### Outward shift of the neighbours and density of states near the Fermi level of point defects in crystals that contain platinum from calculation

Below are the calculated outward shift of the neighbours and density of states near the Fermi level of 8 point defects in crystals that contain platinum. All values come from PBE calculations in CP2K.

```json
[
  {"crystal": "PtRu3", "crystal structure": "Cu3Au type", "defect": "Ru-on-Pt antisite, cell of 32 atoms", "mean outward shift of neighbours (Å)": -0.023, "DOS within 0.4 eV of the Fermi level (states/eV per atom)": 1.11},
  {"crystal": "BaPtSb", "crystal structure": "P-6m2", "defect": "Sb vacancy, cell of 23 atoms", "mean outward shift of neighbours (Å)": 0.179, "DOS within 0.4 eV of the Fermi level (states/eV per atom)": 0.57},
  {"crystal": "PdPtBiSb", "crystal structure": "P3m1", "defect": "Sb vacancy, cell of 35 atoms", "mean outward shift of neighbours (Å)": 0.173, "DOS within 0.4 eV of the Fermi level (states/eV per atom)": 0.53},
  {"crystal": "NiPtSi", "crystal structure": "half-Heusler", "defect": "Ni vacancy, cell of 23 atoms", "mean outward shift of neighbours (Å)": -0.042, "DOS within 0.4 eV of the Fermi level (states/eV per atom)": 0.45},
  {"crystal": "PtTe2", "crystal structure": "CdI2 type", "defect": "Te-on-Pt antisite, cell of 27 atoms", "mean outward shift of neighbours (Å)": 0.269, "DOS within 0.4 eV of the Fermi level (states/eV per atom)": 0.39},
  {"crystal": "PtTeSe", "crystal structure": "P-3m1", "defect": "Se-on-Te antisite, cell of 24 atoms", "mean outward shift of neighbours (Å)": -0.042, "DOS within 0.4 eV of the Fermi level (states/eV per atom)": 0.35},
  {"crystal": "NaPt3B", "crystal structure": "P6/mmm", "defect": "Na vacancy (20-fold site), cell of 29 atoms", "mean outward shift of neighbours (Å)": -0.030, "DOS within 0.4 eV of the Fermi level (states/eV per atom)": 0.31},
  {"crystal": "Pt2Si3", "crystal structure": "P6_3/mmc", "defect": "Si-on-Pt antisite, cell of 40 atoms", "mean outward shift of neighbours (Å)": 0.044, "DOS within 0.4 eV of the Fermi level (states/eV per atom)": 0.29}
]
```

No clear link between the density of states near the Fermi level and the outward shift of the neighbours is apparent in these data.